# A comparison of ionisation energy, surface energy and minimum direct gap among films that contain phosphorus

This screening covered 10 films that contain phosphorus. Their ionisation energy, surface energy and minimum direct gap were computed with PBEsol in VASP and are collected in the table.

```
crystal          crystal structure    film  ionisation energy (eV)  surface energy (J/m²)  minimum direct gap (eV)
InBAsP(11-20)                 P3m1   3.7 Å                   5.383                   0.34                    1.066
K4HgP2(11-20)                 R-3m   8.4 Å                   2.808                   0.32                    0.405
Ga2InAs2P(100)               I-4m2   4.0 Å                   5.005                   0.54                    1.138
Al5AsP4(100)                   I-4  13.1 Å                   5.107                   1.53                    0.873
Ga2AsP(110)                  I-42d  13.7 Å                   5.087                   0.80                    1.126
AlP(11-20)                wurtzite   9.7 Å                   5.799                   0.91                    1.826
Al3In2As4P(010)               Imm2   4.1 Å                   5.290                   0.60                    1.638
Al2In2As3P(010)                 Cm   8.2 Å                   5.233                   0.67                    1.433
GaIn4As4P(010)                Imm2   8.4 Å                   4.890                   0.58                    0.762
Na4HgP2(11-20)                R-3m   5.0 Å                   2.996                   0.35                    1.034
```

The largest minimum direct gap in the table, 1.826 eV, is found for AlP(11-20). At the other end, K4HgP2(11-20) has the smallest minimum direct gap, 0.405 eV. Where the minimum direct gap is larger, the ionisation energy is usually higher too. The trend has exceptions. Ga2InAs2P(100) has a larger minimum direct gap than InBAsP(11-20) (1.138 eV against 1.066 eV), yet its ionisation energy, 5.005 eV, is lower than that of InBAsP(11-20), 5.383 eV. For the other crystals the mean minimum direct gap is 0.922 eV, whereas the 4 crystals that contain aluminium average 1.442 eV.